# Change in volume per atom and distance to the site's neighbours of point defects in crystals that contain phosphorus from calculation

Calculations with PET-MAD-S 1.6 in UPET supplied the change in volume per atom and distance to the site's neighbours shown here for 18 point defects in crystals that contain phosphorus.

| crystal | crystal structure | defect | change in volume (%) | mean distance to neighbours (Å) |
|---|---|---|---|---|
| BaPtP | P2_13 | 25% Te | 6.564 | 2.73 |
| MoP | WC type | Se-doped, +2% biaxial strain in the (0001) plane, cell of 36 atoms | 0.431 | 2.53 |
| Nb2AsP | Pc | W-doped, cell of 32 atoms | -0.646 | 2.55 |
| AlGaSbP | R3m | Sn-doped, cell of 32 atoms | 0.025 | 2.57 |
| AlIn3As2P2 | Cmm2 | Sn-doped, cell of 32 atoms | 1.565 | 2.69 |
| AlInP2 | P3m1 | 16.7% Zn | -0.214 | 2.41 |
| GaP | wurtzite | Hg-doped, cell of 36 atoms | 1.230 | 2.48 |
| Hf3P2 | Pnma | W-doped, cell of 40 atoms | -1.020 | 2.58 |
| Al2AsP | Cm | Te-doped, cell of 48 atoms | 1.081 | 2.67 |
| AlIn2AsP2 | P3m1 | C-doped, cell of 24 atoms | -3.670 | 2.16 |
| In3AsP2 | P3m1 | 8.33% Zn | -2.190 | 2.43 |
| Cd2Sn2AsP3 | C2 | 16.7% Se | 2.660 | 2.74 |
| Ga3SbAsP | P3m1 | Bi-doped, cell of 24 atoms | 0.873 | 2.64 |
| Zn2PBr | P3m1 | Te-doped, cell of 36 atoms | 2.462 | 2.60 |
| Ga3In2P5 | Imm2 | As-doped, cell of 30 atoms | 0.836 | 2.46 |
| ZrRuP | Pnma | S-doped, cell of 24 atoms | -0.327 | 2.62 |
| Ga2In2AsP3 | R3m | Ge-doped, cell of 32 atoms | -1.345 | 2.38 |
| Ga2InAs2P | Imm2 | Ge-doped, cell of 30 atoms | 0.886 | 2.47 |

Values of change in volume per atom range from -3.670 % for C-doped AlIn2AsP2 up to 6.564 % for BaPtP with 25% Te. Across the table, change in volume per atom mostly increases along with distance to the site's neighbours, so a larger distance to the site's neighbours tends to mean a larger change in volume per atom. W-doped Hf3P2 and As-doped Ga3In2P5 run against this tendency: W-doped Hf3P2 has the larger distance to the site's neighbours of the two (2.58 Å against 2.46 Å), yet its change in volume per atom is smaller (-1.020 % against 0.836 %).